The table below gives calculated mean nearest-neighbour distance, density of states near the Fermi level and formation energy for 9 crystals of space group P4/mmm that contain aluminium, obtained with PBEsol as implemented in VASP. The mean atomic mass is not a calculated result. It follows directly from the chemical formula.

<table>
<tr><th>crystal</th><th>mean nearest-neighbour distance (Å)</th><th>DOS within 0.2 eV of the Fermi level (states/eV per atom)</th><th>formation energy (eV/atom)</th><th>mean atomic mass (u)</th></tr>
<tr><td>Sc2AlRuO6</td><td>1.9720</td><td>0.53</td><td>-2.219</td><td>31</td></tr>
<tr><td>Ti6AlGaC2</td><td>2.2342</td><td>0.59</td><td>-0.665</td><td>41</td></tr>
<tr><td>Al3Ni4Cu</td><td>2.4587</td><td>0.50</td><td>-0.529</td><td>47</td></tr>
<tr><td>Al3Ni2Pt</td><td>2.5133</td><td>0.38</td><td>-0.764</td><td>66</td></tr>
<tr><td>Al2CoAg</td><td>2.5400</td><td>0.35</td><td>-0.358</td><td>55</td></tr>
<tr><td>AlPt</td><td>2.6599</td><td>0.33</td><td>-0.943</td><td>111</td></tr>
<tr><td>NbAl6W</td><td>2.6973</td><td>0.42</td><td>-0.269</td><td>55</td></tr>
<tr><td>TiTaAl6</td><td>2.7003</td><td>0.28</td><td>-0.368</td><td>49</td></tr>
<tr><td>BaZrAl6</td><td>2.9590</td><td>0.39</td><td>-0.132</td><td>49</td></tr>
</table>

Ti6AlGaC2 has the highest density of states near the Fermi level of all entries, at 0.59 states/eV per atom. At the other end is TiTaAl6, with 0.28 states/eV per atom. As a rule, though not without exception, a higher density of states near the Fermi level is accompanied by a lower mean atomic mass in this set. The trend does not hold for Al3Ni2Pt and TiTaAl6. Although Al3Ni2Pt has the higher density of states near the Fermi level of the two (0.38 states/eV per atom versus 0.28 states/eV per atom), its mean atomic mass of 66 u is higher than that of TiTaAl6 (49 u).